### A computational survey of outward shift of the neighbours and maximum shift of a host atom in scandium vacancies in crystals that contain nitrogen

The table below summarises the outward shift of the neighbours and maximum shift of a host atom of 8 scandium vacancies in crystals that contain nitrogen. All values were obtained from PBE calculations performed in Quantum ESPRESSO 7.5.

| crystal | crystal structure | defect | mean outward shift of neighbours (Å) | max. shift of a host atom (Å) |
|---|---|---|---|---|
| Sc3Al2N5 | R-3m | Sc vacancy (site 2 of 2), cell of 39 atoms | 0.10 | 0.107 |
| Sc2InN3 | P-3m1 | Sc vacancy, cell of 23 atoms | 0.13 | 0.136 |
| ScN | I4/mmm | Sc vacancy, −3% biaxial strain in the (001) plane, cell of 31 atoms | 0.11 | 0.155 |
| YScAlN3 | P3m1 | Sc vacancy, cell of 23 atoms | 0.12 | 0.168 |
| YSc2N3 | P-3m1 | Sc vacancy (site 2 of 3), cell of 35 atoms | 0.17 | 0.171 |
| ScInN2 | C2/m | Sc vacancy (site 2 of 2), cell of 23 atoms | 0.17 | 0.185 |
| Y3Sc4InN8 | Pm | Sc vacancy (site 3 of 4), cell of 31 atoms | 0.19 | 0.222 |
| YScInN3 | Pmmm | Sc vacancy, cell of 23 atoms | 0.23 | 0.282 |

On the whole, the data show a positive tendency, with a larger outward shift of the neighbours mostly found alongside a larger maximum shift of a host atom. The Sc vacancy in ScN and the Sc vacancy in Sc2InN3 run counter to this tendency. The maximum shift of a host atom of the Sc vacancy in ScN (0.155 Å) exceeds that of the Sc vacancy in Sc2InN3 (0.136 Å), whereas the outward shift of the neighbours of the Sc vacancy in ScN (0.11 Å) is smaller than that of the Sc vacancy in Sc2InN3 (0.13 Å). The 4 crystals that contain yttrium have a mean maximum shift of a host atom of 0.211 Å, compared with 0.146 Å for the remainder.